The mean nearest-neighbour distance and Young's modulus of crystals that contain caesium from calculation

The table lists the mean nearest-neighbour distance and Young's modulus of 9 crystals that contain caesium, calculated with PBE+D3 in CP2K.

| crystal | structure | mean nearest-neighbour distance (Å) | Young's modulus (GPa) |
|---|---|---|---|
| CsRbH2 | R-3m | 3.075 | 18.06 |
| CsRbBr2 | R-3m | 3.603 | 14.06 |
| CsRbCl2 | R-3m | 3.441 | 16.09 |
| Cs2IBr | P4/mmm | 3.914 | 17.28 |
| Cs3RbBr2Cl2 | I4/mmm | 3.563 | 13.95 |
| CsRbCaZnBr6 | F-43m | 2.916 | 36.91 |
| Cs2AgSbBr6 | Fm-3m | 3.063 | 30.18 |
| Cs2CaZnBr6 | Fm-3m | 2.934 | 35.64 |
| CsRb3Br2Cl2 | I4/mmm | 3.468 | 15.77 |

The mean nearest-neighbour distance tended to fall as the Young's modulus rose. One deviation concerned Cs2IBr and Cs3RbBr2Cl2. Although Cs2IBr had the higher Young's modulus, with 17.28 GPa against 13.95 GPa, its mean nearest-neighbour distance (3.914 Å) was larger than that of Cs3RbBr2Cl2 (3.563 Å).